The unnamed code was used to calculate bulk modulus and volume per atom at the r2SCAN level for 11 crystals that contain copper, and the table reports the values obtained.

```
crystal,structure,bulk modulus (GPa),volume per atom (Å³)
VCu2,Immm,183.7,11.961
TiNbCu2,Pmmm,153.8,14.376
NaCu2,cubic Laves,70.0,15.175
Sc4Al3Cu,Im-3m,84.0,18.872
Cu2S,Pn-3m,72.3,19.691
CaCuS2,P4/mmm,67.8,19.870
ZnCu2SnSe2S2,Fmm2,70.3,21.395
CuAg2Sn3,R-3c,75.5,21.652
InCuSeS,Pm,67.4,22.827
BeCu3Te4,P-43m,60.5,24.296
CdCu2SnTe4,Aem2,45.9,30.426
```

The largest value of bulk modulus is found for VCu2, the smallest for CdCu2SnTe4. The two values are 183.7 GPa and 45.9 GPa. A larger volume per atom is mostly accompanied by a lower bulk modulus. CuAg2Sn3 and NaCu2 deviate from this tendency. CuAg2Sn3 has the larger volume per atom of the two (21.652 Å³ against 15.175 Å³), yet its bulk modulus is higher than that of NaCu2 (75.5 GPa against 70.0 GPa).